## Calculated lattice parameter b, lattice parameter c and density of states near the Fermi level of crystals of space group Pm that contain boron

This brief records the lattice parameter b, lattice parameter c and density of states near the Fermi level calculated for 8 crystals of space group Pm that contain boron. All values came from PBEsol calculations run in Quantum ESPRESSO.

| crystal | b (Å) | c (Å) | DOS within 0.2 eV of the Fermi level (states/eV per atom) |
|---|---|---|---|
| CoPt3B4 | 3.141 | 7.300 | 0.240 |
| NbCrB7C | 2.883 | 5.636 | 0.137 |
| VCrB7C | 2.820 | 5.455 | 0.116 |
| Fe2NiPtB4 | 3.112 | 5.430 | 0.356 |
| MnCrB7C | 2.859 | 5.328 | 0.288 |
| CrFeB7C | 2.868 | 5.291 | 0.368 |
| Fe3CoB4 | 2.961 | 5.273 | 0.699 |
| Fe2CoNiB4 | 2.984 | 5.204 | 0.533 |

Where the density of states near the Fermi level was higher, the lattice parameter c was usually smaller. An exception appeared between CoPt3B4 and VCrB7C. The density of states near the Fermi level was 0.240 states/eV per atom for CoPt3B4 and 0.116 states/eV per atom for VCrB7C, but the lattice parameter c was 7.300 Å and 5.455 Å, so the lattice parameter c of CoPt3B4 was larger. Of all entries, Fe3CoB4 gave the highest density of states near the Fermi level (0.699 states/eV per atom) and VCrB7C the lowest (0.116 states/eV per atom).